Ionisation energy, mean nearest-neighbour distance and minimum direct gap of films that contain calcium

For this report, 9 films that contain calcium were studied. Their ionisation energy, mean nearest-neighbour distance and minimum direct gap, as calculated with r2SCAN+D3(BJ)-ATM in the unnamed code, are shown in the table.

```
crystal               crystal structure                    film  ionisation energy (eV)  mean nearest-neighbour distance (Å)  minimum direct gap (eV)
Sr3Ca3Ti6Se4O14(100)                  –  8 Å, Se at the surface                   7.046                                2.086                     1.18
SrCaZn4P4(010)                     C2/m                   6.0 Å                   4.185                                2.482                     1.19
Ca2NCl(11-20)                      R-3m                  10.9 Å                   3.009                                2.441                     1.68
Sr3Ca3Ti6S4O14(100)                   –   8 Å, S at the surface                   7.325                                2.068                     1.69
SrCa4O5(010)                       C2/m                   3.4 Å                   3.774                                2.163                     2.68
SrCaTi2O6(100)                        –   8 Å, O at the surface                   6.348                                1.989                     2.86
Ca2Ge3O8(110)                      C2/m                  15.4 Å                   7.021                                1.891                     3.81
KCaCO3F(11-20)                    P-6m2                   7.7 Å                   5.987                                1.762                     4.59
CaSO4(001)                         Cmcm                  10.5 Å                   7.451                                1.616                     6.96
```

Looking at the ionisation energy, the two ends of the range are CaSO4(001) with 7.451 eV and Ca2NCl(11-20) with 3.009 eV. In most cases, a crystal with a higher ionisation energy has a smaller mean nearest-neighbour distance. Sr3Ca3Ti6Se4O14(100) and KCaCO3F(11-20) go against this tendency. Sr3Ca3Ti6Se4O14(100) has the higher ionisation energy of the two (7.046 eV against 5.987 eV), but its mean nearest-neighbour distance (2.086 Å) is larger than that of KCaCO3F(11-20) (1.762 Å). Another case that does not fit is the comparison of Sr3Ca3Ti6S4O14(100) with Ca2Ge3O8(110). Here Sr3Ca3Ti6S4O14(100) reaches a higher ionisation energy of 7.325 eV, compared with 7.021 eV for Ca2Ge3O8(110), and yet its mean nearest-neighbour distance of 2.068 Å is larger than the 1.891 Å of Ca2Ge3O8(110). The 3 crystals that contain titanium have a mean ionisation energy of 6.906 eV, while the others have a mean ionisation energy of 5.238 eV.